Point defects in crystals that contain nitrogen: maximum gap near the Fermi level and change in volume per atom

Below are 15 point defects in crystals that contain nitrogen. For each, the maximum gap near the Fermi level and change in volume per atom are given. The values come from r2SCAN calculations in the unnamed code.

```
crystal	crystal structure	defect	max. gap near the Fermi level (eV)	change in volume (%)
Si3N4	P6_3/m	16.7% Nb	1.529	8.274
BN	wurtzite	Se-doped, cell of 48 atoms	1.677	5.462
MgCN2	R-3m	As-doped, cell of 64 atoms	3.438	3.550
GaInN2	Cm	P-doped, cell of 36 atoms	0.490	3.345
Mg2PN3	Cmc2_1	25% As	3.939	2.745
Sc2Ga5InN8	P-42m	Pb-doped, cell of 32 atoms	1.648	2.073
Y2CN2O2	P6_3/mmc	Si-doped, cell of 42 atoms	2.418	1.792
AlGa5N6	R3	8.33% O	2.174	1.788
Si2N2O	Cmc2_1	Mo-doped, cell of 60 atoms	1.907	1.534
Al2GaInN4	Cm	Mg-doped, cell of 32 atoms	2.251	1.313
GaN	wurtzite	4.17% Re	2.451	0.883
Sc2GaInN4	P3m1	O-doped, cell of 32 atoms	1.619	0.554
Si3GeSn2N8	Pm	Hf-doped, cell of 28 atoms	2.558	0.370
YScGaN3	P3m1	25% Ge	0.897	0.043
CuPN2	I-42d	Ni-doped, cell of 64 atoms	1.295	-0.077
```

Of all entries, Si3N4 with 16.7% Nb has the largest change in volume per atom: 8.274 %. At the other end is Ni-doped CuPN2, with −0.077 %. There is no clear link between the maximum gap near the Fermi level and the change in volume per atom in these data. A close maximum gap near the Fermi level does not imply a close change in volume per atom. For Se-doped BN the values are 1.677 eV and 5.462 %. For Pb-doped Sc2Ga5InN8 they are 1.648 eV and 2.073 %.